# Computed mean nearest-neighbour distance and density for crystals of three elements

We calculated the mean nearest-neighbour distance and density of 14 crystals of three elements with PBEsol in VASP 6.6.1, and the results are listed below. Unlike the other columns, the mean atomic mass needs no calculation: it comes straight from the formula.

| crystal | mean nearest-neighbour distance (Å) | density (g/cm³) | mean atomic mass (u) |
|---|---|---|---|
| K2Sb4S7 (C2/c) | 2.5709 | 3.81 | 60.7 |
| NaSnS2 (P4/mmm) | 2.6526 | 4.14 | 51.5 |
| Cs3RbSe6 (Cm) | 2.8396 | 4.52 | 95.8 |
| Ga4SbP3 (Amm2) | 2.3899 | 4.64 | 61.7 |
| MgInSb (half-Heusler) | 3.0360 | 5.03 | 87.0 |
| AlIn5Sb6 (P-4m2) | 2.7899 | 5.45 | 111.0 |
| Li2WO4 (spinel) | 1.8903 | 5.79 | 37.4 |
| ZrTi4N5 (R-3m) | 2.1258 | 5.97 | 35.3 |
| Ti5NbN6 (P-3m1) | 2.1091 | 6.06 | 34.7 |
| La3YN4 (Pm-3m) | 2.5787 | 6.80 | 70.2 |
| ScNiSb (half-Heusler) | 2.6136 | 6.81 | 75.1 |
| Ni2AsP (C2/m) | 2.2901 | 7.13 | 55.8 |
| LuHO2 (Pmn2_1) | 1.4493 | 8.09 | 52.0 |
| WGeO4 (I4_1md) | 1.9706 | 8.22 | 53.4 |

Of all the crystals in the table, MgInSb has the largest mean nearest-neighbour distance at 3.0360 Å, while LuHO2 has the smallest mean nearest-neighbour distance at 1.4493 Å. If you sort the crystals by mean nearest-neighbour distance, the mean atomic mass generally climbs along with it, if not at every single step. Not every crystal fits, though. NaSnS2 has a larger mean nearest-neighbour distance than Ga4SbP3 (2.6526 Å against 2.3899 Å), yet a lower mean atomic mass (51.5 u against 61.7 u). Comparing ZrTi4N5 with LuHO2 gives a further exception. Although ZrTi4N5 has the larger mean nearest-neighbour distance of the two (2.1258 Å versus 1.4493 Å), its mean atomic mass is lower: 35.3 u for ZrTi4N5 and 52.0 u for LuHO2.